Listed: 13 crystals that contain titanium, with their formation energy, density of states near the Fermi level and density from vdW-DF-cx calculations in SIESTA.

| crystal | formation energy (eV/atom) | DOS within 0.2 eV of the Fermi level (states/eV per atom) | density (g/cm³) |
|---|---|---|---|
| TiMoN2 (Pmm2) | −1.51 | 0.08 | 7.33 |
| TiSnS4 (P2/m) | −1.02 | 0.19 | 3.92 |
| Sr2TiNbO6 (P4/mmm) | −3.44 | 0.19 | 5.47 |
| Sr2TiTaO6 (P4/mmm) | −3.48 | 0.20 | 6.64 |
| ZrTiGe2 (R-3m) | −0.65 | 0.26 | 6.31 |
| ZrTiGe2 (P4/mmm) | −0.62 | 0.29 | 6.26 |
| TiIn3O6 (R3) | −2.02 | 0.31 | 6.45 |
| TiPtTe2S2 (P2/m) | −0.76 | 0.41 | 7.05 |
| Ti2TaMoSi4 (Pmm2) | −0.42 | 0.44 | 6.73 |
| TiTa2Nb2N5 (R-3m) | −1.52 | 0.46 | 10.58 |
| TiIr3Si3Ge (Pm) | −0.55 | 0.48 | 10.71 |
| Ti3TaSi4 (Pm) | −0.74 | 0.48 | 6.11 |
| ZrTiSi2 (Cmmm) | −0.59 | 0.54 | 5.01 |

TiIr3Si3Ge has the highest density in the table, 10.71 g/cm³, and TiSnS4 the lowest, 3.92 g/cm³. Sorting by density gives no clear order in the density of states near the Fermi level. Sr2TiTaO6 and Ti2TaMoSi4: density 6.64 g/cm³ and 6.73 g/cm³, density of states near the Fermi level 0.20 states/eV per atom and 0.44 states/eV per atom. Almost equal in the one, clearly apart in the other.